This table covers 6 crystals that contain bismuth. For each, it gives the effective hole mass and volume per atom, calculated with rev-vdW-DF2 in CP2K.

```
crystal             hole mass (mₑ)  volume per atom (Å³)
CsBiF4 (R-3m)                  2.0                20.444
BaBiS2F (P4/nmm)               0.8                25.430
PbBi2Se4 (R-3m)                0.2                29.918
Bi4Se4I3Br (Pm)                0.9                33.373
GeBi2Sb2Te7 (P3m1)             0.1                33.776
GeBi3SbTe7 (P3m1)              0.1                33.952
```

Volume per atom and effective hole mass mostly run in opposite directions. A larger volume per atom usually comes with a smaller effective hole mass. Bi4Se4I3Br and BaBiS2F go against this trend. The volume per atom of Bi4Se4I3Br is larger (33.373 Å³ against 25.430 Å³). Yet its effective hole mass is larger: 0.9 mₑ against 0.8 mₑ. The volume per atom of Bi4Se4I3Br (33.373 Å³) is close to that of GeBi2Sb2Te7 (33.776 Å³). The effective hole mass, however, is 0.9 mₑ for Bi4Se4I3Br and 0.1 mₑ for GeBi2Sb2Te7.